# Table of maximum zone-centre phonon frequency without LO shift, formation energy and lattice parameter c: crystals with the wurtzite structure

I used UPET with PET-OMat-S+D3(BJ) to calculate the maximum zone-centre phonon frequency without LO shift, formation energy and lattice parameter c of the 15 crystals with the wurtzite structure in this table.

```
crystal  max. phonon at Γ, no LO shift (cm⁻¹)  formation energy (eV/atom)  c (Å)
BN                                       1128                      -1.348  4.202
BP                                        819                      -0.447  5.258
AlN                                       722                      -1.557  4.972
BAs                                       715                      -0.008  5.565
GaN                                       684                      -0.619  5.205
InN                                       555                      -0.051  5.752
ZnS                                       337                      -0.872  6.238
CdS                                       296                      -0.685  6.755
GaAs                                      263                      -0.286  6.605
GaSb                                      221                      -0.083  7.112
ZnSe                                      218                      -0.654  6.565
CdSe                                      186                      -0.551  7.069
ZnTe                                      185                      -0.386  7.060
InSb                                      171                      -0.029  7.586
CdTe                                      148                      -0.352  7.551
```

- I get the largest lattice parameter c for InSb, at 7.586 Å, and the smallest lattice parameter c for BN, at 4.202 Å.
- Sorting by maximum zone-centre phonon frequency without LO shift roughly reverses the order by lattice parameter c, since higher maximum zone-centre phonon frequencies without LO shift tend to come with smaller lattice parameters c.
- One pair that does not fit is CdS (maximum zone-centre phonon frequency without LO shift 296 cm⁻¹, lattice parameter c 6.755 Å) and ZnSe (maximum zone-centre phonon frequency without LO shift 218 cm⁻¹, lattice parameter c 6.565 Å). The maximum zone-centre phonon frequency without LO shift of CdS is higher, and still its lattice parameter c is larger.
- Averaged over the 4 crystals that contain nitrogen, the lattice parameter c is 5.033 Å. For the rest it is 6.669 Å.
- Down one group, with everything else fixed, the lattice parameter c goes up step by step: CdS 6.755 Å, CdSe 7.069 Å, CdTe 7.551 Å.